We calculated the maximum atomic spin moment, maximum gap near the Fermi level, distance to the site's neighbours and change in volume per atom of 16 point defects in crystals that contain lanthanum with PBEsol in the unnamed plane-wave code. The table collects the results.

| crystal | crystal structure | defect | max. spin moment of an atom (μB) | max. gap near the Fermi level (eV) | mean distance to neighbours (Å) | change in volume (%) |
|---|---|---|---|---|---|---|
| BaLaAlS4 | P2_1/m | Gd-doped, cell of 28 atoms | 6.93 | 1.282 | 2.814 | -0.738 |
| LaFeBi2O6 | R3 | Cd-doped, cell of 30 atoms | 3.71 | 0.486 | 2.438 | -4.163 |
| LiLa2FeO6 | R-3 | Hf-doped, cell of 40 atoms | 2.08 | 0.833 | 2.431 | 0.258 |
| La2Ti2O7 | Cmc2_1 | 7.14% N | 0.52 | 1.400 | 1.917 | 0.618 |
| LaScO3 | Pnma | 25% Ti | 0.50 | 3.143 | 2.032 | -1.746 |
| La2O3 | C2/m | 16.7% Ba, −4.5% biaxial strain in the (11-20) plane | 0.48 | 3.193 | 2.678 | 4.304 |
| LaNbO4 | I4_1/a | Ru-doped, cell of 48 atoms | 0.48 | 1.630 | 1.830 | 0.039 |
| LaTaO4 | Cmc2_1 | Sn-doped, cell of 24 atoms | 0.48 | 3.268 | 2.054 | -0.370 |
| LaYTa2O8 | C2 | Mo-doped, cell of 48 atoms | 0.42 | 2.646 | 1.872 | -0.072 |
| LaLuY2O6 | Pm | Sr-doped, cell of 30 atoms | 0.37 | 3.848 | 2.575 | 2.746 |
| LaN3O6 | R3m | 16.7% C | 0.16 | 1.017 | 1.237 | 0.863 |
| LaYNb2O8 | C2 | 25% Zr | 0.14 | 3.583 | 2.017 | 0.699 |
| LaVO4 | I4_1/amd | Ti-doped, cell of 36 atoms | 0.14 | 2.977 | 1.810 | 0.670 |
| LaAlO3 | Imma | Zn-doped, cell of 40 atoms | 0.12 | 3.601 | 2.001 | 1.612 |
| La2Si2O7 | P2_1/m | Cl-doped, cell of 44 atoms | 0.10 | 4.401 | 2.090 | 2.418 |
| Ba2LaTaO6 | R-3 | Sn-doped, cell of 40 atoms | 0.10 | 3.646 | 2.066 | 0.442 |

The maximum gap near the Fermi level is largest for Cl-doped La2Si2O7 (4.401 eV) and smallest for Cd-doped LaFeBi2O6 (0.486 eV). As a tendency, a smaller maximum gap near the Fermi level is found together with a larger maximum atomic spin moment. One exception is LaScO3 with 25% Ti, whose maximum atomic spin moment (0.50 μB) is larger than that of LaN3O6 with 16.7% C (0.16 μB) while its maximum gap near the Fermi level (3.143 eV) is larger than that of LaN3O6 with 16.7% C (1.017 eV). Likewise, Sn-doped LaTaO4 has a larger maximum atomic spin moment than Ti-doped LaVO4 (0.48 μB vs. 0.14 μB) but a larger maximum gap near the Fermi level (3.268 eV vs. 2.977 eV).